## Comparing volume per atom, band gap and density across crystals of space group Pmm2

We calculated volume per atom, band gap and density for 10 crystals of space group Pmm2. The method was r2SCAN+D3(BJ) and the program was GPAW. The results are collected in the table below. Unlike the other columns, the mean atomic mass was not computed. It is simply read off from the formula.

```
crystal,mean atomic mass (u),volume per atom (Å³),band gap (eV),density (g/cm³)
InB7P8,27.4,17.7,0.000,2.6
CdHgTeSe,129.9,31.7,0.192,6.8
Ca3BiP,72.0,34.7,0.274,3.4
AlGaSbAs,73.3,25.5,0.524,4.8
AlGaSbP,62.4,24.2,0.634,4.3
MgHgTeSe,107.9,30.6,0.935,5.8
Al5GaAs3P3,43.5,21.4,1.562,3.4
Al5GaAs6,54.5,22.6,1.775,4.0
ZnBeTeSe,70.2,22.1,1.958,5.3
Zn2Be2TeSe3,64.2,20.8,2.109,5.1
```

Most crystals with a higher density also have a higher mean atomic mass. This is a tendency, not a strict rule. Not every pair fits. Compare AlGaSbP (density 4.3 g/cm³, mean atomic mass 62.4 u) with Ca3BiP (density 3.4 g/cm³, mean atomic mass 72.0 u). The density is higher for AlGaSbP, and yet the mean atomic mass is lower. Compare Ca3BiP with AlGaSbP. The atoms of Ca3BiP are heavier, but they also occupy more space: 34.7 Å³ against 24.2 Å³. Since density is the mean atomic mass over the volume per atom, Ca3BiP ends up less dense. The highest density in this set belongs to CdHgTeSe, and the lowest density belongs to InB7P8. Their values are 6.8 g/cm³ and 2.6 g/cm³.